### Lattice parameter a and density across crystals of space group I-4 that contain nitrogen

Listed are 13 crystals of space group I-4 that contain nitrogen with their lattice parameter a and density, as calculated with SevenNet-l3i5 in SevenNet 0.13.0.

| crystal | a (Å) | density (g/cm³) |
|---|---|---|
| AlNO4 | 4.5665 | 2.530 |
| Ca2TiGeN4 | 5.3662 | 3.723 |
| Si5GeN8 | 6.5296 | 3.844 |
| Mg2SiSnN4 | 4.7304 | 4.166 |
| Al2GaInN4 | 4.6025 | 5.068 |
| ScGaIn2N4 | 4.8807 | 5.723 |
| AlIn2BN4 | 4.6319 | 5.846 |
| AlGaIn2N4 | 4.7859 | 5.913 |
| YGaIn2N4 | 4.9794 | 5.971 |
| AlIn2SbN4 | 4.9284 | 6.011 |
| GaIn2AsN4 | 4.8607 | 6.213 |
| Ga2CdGeN4 | 4.6574 | 6.250 |
| MgCdPb2N4 | 5.0975 | 7.597 |

The lattice parameter a is largest for Si5GeN8, at 6.5296 Å, and smallest for AlNO4, at 4.5665 Å. In this set, the lattice parameter a does not follow the density in any clear way. Averaged over the 3 crystals that contain germanium, the lattice parameter a is 5.5177 Å. For the rest it is 4.8064 Å.

Whether every crystal listed here can be made is not settled by these calculations. Some are known only on paper.